Listed below are the band gaps of 8 crystals that contain indium, as obtained from calculations at the LDA level with GPAW 26.7.0. Prior to these calculations, all structures were relaxed with r2SCAN. The mean atomic mass requires no calculation of the kind reported here, since it is fixed by the chemical formula.

| crystal | mean atomic mass (u) | band gap (eV) |
|---|---|---|
| In2Bi3Sb (P-6m2) | 163 | 0.00 |
| In3Cu3Sn2 (P4mm) | 97 | 0.00 |
| AlIn6Sb2As5 (Cm) | 95 | 0.00 |
| Al2In4As3P3 (Cm) | 69 | 0.45 |
| GaInS3 (P6_3/mmc) | 56 | 0.00 |
| Al3InSbP3 (Pmm2) | 51 | 0.85 |
| GaInO3 (P6_3/mmc) | 47 | 1.45 |
| InAlN2 (P-6m2) | 42 | 0.72 |

Crystals with a higher mean atomic mass tend to have a smaller band gap, although the trend is not without exceptions. Al2In4As3P3 and GaInS3 go against this tendency. Al2In4As3P3 has the higher mean atomic mass of the two (69 u against 56 u). Yet its band gap is larger: 0.45 eV against 0.00 eV.

It is known that LDA usually gives band gaps smaller than those measured.